### Listing of mean nearest-neighbour distance, surface energy and band gap for films that contain cadmium

All values below come from LDA calculations in SIESTA 5.4.2 and give the mean nearest-neighbour distance, surface energy and band gap of 14 films that contain cadmium.

\begin{tabular}{lrrrrr}
\hline
crystal & crystal structure & film & mean nearest-neighbour distance (Å) & surface energy (J/m²) & band gap (eV) \\
\hline
CdCoIrSi(110) & P4mm & 4.0 Å & 2.371 & 2.244 & 0.000 \\
ZnCdPt2(110) & P4/mmm & 8.2 Å & 2.616 & 2.084 & 0.000 \\
Cd2NF(11-20) & R-3m & 6.9 Å & 2.242 & 1.345 & 0.000 \\
Cd2SnO4(010) & Pbam & 10.0 Å & 2.104 & 1.317 & 0.736 \\
MgCdAg2(110) & Heusler & 4.7 Å & 2.807 & 1.173 & 0.000 \\
CdO(001) & rock salt & 7.0 Å & 2.317 & 0.952 & 0.000 \\
CdS(110) & zinc blende & 10.3 Å & 2.466 & 0.605 & 1.695 \\
CdHgS2(11-20) & R3m & 6.2 Å & 2.466 & 0.562 & 1.478 \\
CdSe(110) & zinc blende & 6.5 Å & 2.591 & 0.505 & 1.558 \\
MgCdTeS(11-20) & R3m & 4.3 Å & 2.483 & 0.413 & 2.690 \\
CdHgSeS(11-20) & P3m1 & 8.5 Å & 2.507 & 0.390 & 1.434 \\
MgCdTe2(11-20) & P3m1 & 11.4 Å & 2.752 & 0.381 & 2.032 \\
Zn2CdHg3Te6(010) & Cm & 20.1 Å & 2.679 & 0.345 & 0.822 \\
Cd3Br4F2(100) & I4/mmm & 11.9 Å & 2.379 & 0.263 & 1.790 \\
\hline
\end{tabular}

Averaged over the 4 crystals that contain sulfur, the band gap is 1.824 eV. The others average 0.694 eV. A higher surface energy mostly comes with a smaller band gap. Compare CdS(110) with Zn2CdHg3Te6(010): the surface energy of CdS(110) is higher at 0.605 J/m² (against 0.345 J/m²), but its band gap of 1.695 eV is larger than the 0.822 eV of Zn2CdHg3Te6(010).